Computed values for point defects in crystals that contain antimony: maximum shift of a host atom and defect formation energy

Calculated maximum shift of a host atom and defect formation energy are given for 10 point defects in crystals that contain antimony. The calculations were done with PET-OMAD-S in UPET.

\begin{tabular}{lrrrr}
\hline
crystal & crystal structure & defect & max. shift of a host atom (Å) & defect formation energy (eV) \\
\hline
Ga8SbAs6P & Pmm2 & P-on-Ga antisite (next to 3 As and 1 P), cell of 32 atoms & 0.043 & 2.09 \\
Al3SbAs2 & I-4m2 & Al interstitial, cell of 31 atoms & 0.141 & 1.69 \\
Bi5SbTe9 & – & Te vacancy (site 5 of 9), sheet, cell of 29 atoms & 0.141 & 1.30 \\
TiSb2 & I4/mcm & H interstitial, cell of 25 atoms & 0.187 & 0.58 \\
Al4GaSb5 & Imm2 & Sb-on-Al antisite (site 2 of 2), cell of 50 atoms & 0.201 & 1.08 \\
Ga2In2Sb3As & R3m & Ga vacancy (next to 1 As and 3 Sb), cell of 31 atoms & 0.443 & 2.31 \\
AlInSbAs & Pmm2 & Al vacancy, cell of 31 atoms & 0.518 & 2.33 \\
CsSb2Se4 & P-1 & Se-on-Sb antisite (3-fold site), cell of 28 atoms & 0.670 & 1.29 \\
GaIn2Sb3 & P3m1 & Ga vacancy, +2\% biaxial strain in the (0001) plane, cell of 23 atoms & 0.906 & 2.05 \\
MgGeSbN & P3m1 & Ge interstitial, cell of 37 atoms & 3.694 & 1.23 \\
\hline
\end{tabular}

The defect formation energy ranges from 0.58 eV for the H interstitial in TiSb2 to 2.33 eV for the Al vacancy in AlInSbAs. In this table, no clear relation is seen between defect formation energy and maximum shift of a host atom. The crystals that contain indium number 3. A mean defect formation energy of 2.23 eV is found for them, against 1.32 eV for the rest. All defects are taken as neutral, and their energies refer to atoms exchanged with the pure elements.